## Computed band gaps of some crystals that contain strontium

The table below lists the band gaps of 10 crystals that contain strontium, as calculated with RPBE in VASP. The crystal structures had been relaxed beforehand with another method, PBEsol. Note the difference in kind: the mean atomic mass comes from the formula, not from the calculations.

```
crystal,structure,band gap (eV),mean atomic mass (u)
Sr2SbH,P4/mmm,0.000,75
BaSrZr2O6,P4/mmm,3.363,50
Sr2HfSnO6,I4/m,4.356,57
BaSrHf2O6,P4/mmm,3.766,68
CsSrBr3,Pnma,5.046,92
SrZn2Ag,P4/mmm,0.000,82
SrCa,Pmma,0.000,64
Sr2TiSnO6,Fm-3m,3.215,44
BaSrTi2O6,P4/mmm,1.844,42
Sr2SbCl,P4/mmm,0.000,83
```

Ordering the crystals by mean atomic mass does not bring any evident order to their band gap. Along BaSrTi2O6 1.844 eV, BaSrZr2O6 3.363 eV, BaSrHf2O6 3.766 eV, where one element moves down its group while the rest stay the same, the band gap increases step by step. If we separate the 5 crystals that contain oxygen from the rest, we find a mean band gap of 3.309 eV for them and of 1.009 eV for the others.

Whether all of these crystals can be made is not something calculations of this sort can settle. Some of them exist only on paper.